Crystals that contain antimony compared by mean nearest-neighbour distance, minimum direct gap and effective hole mass

The mean nearest-neighbour distance, minimum direct gap and effective hole mass of 6 crystals that contain antimony were calculated with PBE in Quantum ESPRESSO 7.5 and are gathered in the table that follows. Not all of the crystals listed here are necessarily accessible in practice, since calculations of this kind do not settle that question, and some exist only on paper.

```
crystal	mean nearest-neighbour distance (Å)	minimum direct gap (eV)	hole mass (mₑ)
VBi2SbO8 (I-4)	1.93	2.416	1.30
Pb2SbPO6 (Fm-3m)	2.02	2.193	2.10
Ba6Na2BiSbO12 (R-3)	2.29	2.083	2.48
KMgSb (P4/nmm)	3.18	1.285	0.54
Cs3Sb (Fm-3m)	4.04	0.989	0.77
Tl3SbTe3 (R3m)	3.07	0.642	0.73
```

There is a broad tendency for the minimum direct gap to move opposite to the mean nearest-neighbour distance, so that a larger mean nearest-neighbour distance mostly comes with a smaller minimum direct gap. Compare KMgSb with Tl3SbTe3. The former has the larger mean nearest-neighbour distance, 3.18 Å against 3.07 Å, but its minimum direct gap is larger, 1.285 eV against 0.642 eV. At 4.04 Å, the mean nearest-neighbour distance of Cs3Sb is the largest listed, whereas that of VBi2SbO8, at 1.93 Å, is the smallest.